# Calculated density and elastic constant C44 for crystals that contain iridium

In this exercise we look at 17 crystals that contain iridium. For each one, the density and elastic constant C44 were calculated with MACE-MPA-0, using MACE 0.3.16.

| crystal | structure | density (g/cm³) | C44 (GPa) |
|---|---|---|---|
| Al2Ir | P4/mmm | 8.0 | 63.10 |
| ZrIr3 | Cu3Au type | 17.5 | 210.34 |
| Hf2NiIr | P4/mmm | 14.9 | 49.65 |
| ScTaIr6B | F-43m | 17.9 | 145.73 |
| Al2Ir | P-62m | 9.3 | 71.08 |
| Li8IrO6 | P6_3cm | 3.8 | 33.12 |
| CuIr2 | I4/mmm | 18.0 | 127.67 |
| NbIr3 | Cu3Au type | 18.3 | 223.54 |
| LiAgIr2O6 | R3 | 9.0 | 72.96 |
| Ni2Ir3RuSi3 | P3m1 | 11.2 | 38.00 |
| Ir2Si2Ge | I4/mmm | 10.7 | 37.70 |
| CuAgPtIr | P3m1 | 15.4 | 40.65 |
| Rb4CuIrC4 | P-3m1 | 4.1 | 4.91 |
| AlIr | CsCl type | 13.4 | 133.92 |
| Al2CuIr | Heusler | 9.6 | 94.26 |
| Ti6CuIr | Pm-3 | 7.3 | 41.63 |
| Ta6RhIr | Pm-3 | 16.9 | 77.13 |

Reading down the density column, NbIr3 has the highest value at 18.3 g/cm³, and Li8IrO6 has the lowest at 3.8 g/cm³. There is a clear tendency here: where the density is higher, the elastic constant C44 is usually higher too. A departure from this is found for CuAgPtIr and LiAgIr2O6. Although the density of CuAgPtIr is higher (15.4 g/cm³ versus 9.0 g/cm³), its elastic constant C44 is lower (40.65 GPa versus 72.96 GPa).